Volume per atom, formation energy and transverse speed of sound computed for crystals that contain zinc

For this table I ran UPET with PET-OMAD-S on 14 crystals that contain zinc and took their volume per atom, formation energy and transverse speed of sound from the output. Keep in mind that the mean atomic mass is not a computed result. It is fixed by the composition.

| crystal | structure | volume per atom (Å³) | formation energy (eV/atom) | transverse speed of sound (km/s) | mean atomic mass (u) |
|---|---|---|---|---|---|
| Zn3Cu5Au4 | P321 | 14.003 | -0.062 | 1.559 | 108.48 |
| SrZn4Cu | Cmmm | 17.243 | -0.200 | 2.312 | 68.78 |
| Zn3Be2TeS4 | R3m | 18.772 | -0.743 | 2.991 | 47.00 |
| Zn3Be2Hg3S8 | P3m1 | 19.979 | -0.570 | 2.192 | 67.03 |
| ZnHgS2 | P3m1 | 22.090 | -0.474 | 1.887 | 82.52 |
| ZnCd4SeS4 | Cm | 24.121 | -0.645 | 1.953 | 72.22 |
| Zn6P3I2Br | P31m | 24.549 | -0.342 | 1.672 | 68.24 |
| ZnHg5SeS5 | P2 | 24.687 | -0.287 | 1.523 | 108.97 |
| ZnSnAs2 | Ama2 | 25.029 | -0.134 | 2.262 | 83.48 |
| ZnSnAs2 | Amm2 | 25.057 | -0.113 | 2.197 | 83.48 |
| ZnCd3TeSe3 | R3m | 28.029 | -0.522 | 1.737 | 95.89 |
| ZnInSbTe | R3m | 31.497 | -0.204 | 1.977 | 107.39 |
| Mg2ZnHgTe4 | Cm | 32.256 | -0.529 | 1.556 | 103.12 |
| Ba3ZnCd2 | P-3m1 | 34.618 | -0.222 | 1.551 | 117.03 |

Zn3Be2TeS4 comes out on top in transverse speed of sound at 2.991 km/s, while ZnHg5SeS5 sits at the bottom with 1.523 km/s. I see a general trend: a higher mean atomic mass usually comes with a lower transverse speed of sound. I'd point out ZnSnAs2 (Ama2) and Zn6P3I2Br as a counterexample. ZnSnAs2 (Ama2) has a mean atomic mass of 83.48 u and Zn6P3I2Br one of 68.24 u, while their transverse speeds of sound are 2.262 km/s and 1.672 km/s, so the transverse speed of sound of ZnSnAs2 (Ama2) is higher. I see this again for ZnSnAs2 (Amm2) against ZnCd4SeS4. The values of 83.48 u and 72.22 u make ZnSnAs2 (Amm2) the one with the higher mean atomic mass, whereas its transverse speed of sound, at 2.197 km/s, is higher than the value for ZnCd4SeS4, 1.953 km/s. The transverse speed of sound of SrZn4Cu is 2.312 km/s and that of Zn6P3I2Br is 1.672 km/s, even though their mean atomic masses are nearly equal (68.78 u and 68.24 u).